# Crystals that contain silicon: bulk modulus, mean nearest-neighbour distance and Young's modulus

Each row is one of 8 crystals that contain silicon, and the columns give its bulk modulus, mean nearest-neighbour distance and Young's modulus as calculated with PET-OMat-S using UPET 0.3.1.

```
crystal               bulk modulus (GPa)  mean nearest-neighbour distance (Å)  Young's modulus (GPa)
Si5Sn3 (P3m1)                       57.0                               2.4937                   73.8
Pt8Si3Ge (Pm)                      171.7                               2.4258                  108.0
Ti2NiRuSi2 (R-3m)                  142.8                               2.4396                  115.1
HfCoIr2Si4 (Pm)                    135.1                               2.3711                  177.5
CoNiPt6Si8 (Cm)                    175.4                               2.3669                  182.1
Ta3Co3SiGe2 (P-6)                  204.3                               2.4421                  225.8
LaIr3SiGe (P6_3/mmc)               183.8                               2.6290                  247.9
HfSiO4 (Cmmm)                      240.3                               1.8606                  334.7
```

Sorting by mean nearest-neighbour distance does not sort the crystals by Young's modulus in any clear way, so the two seem unrelated in this table. For Ti2NiRuSi2 the mean nearest-neighbour distance is 2.4396 Å and the Young's modulus 115.1 GPa. For Ta3Co3SiGe2 these are 2.4421 Å and 225.8 GPa: nearly the same mean nearest-neighbour distance, clearly different Young's modulus.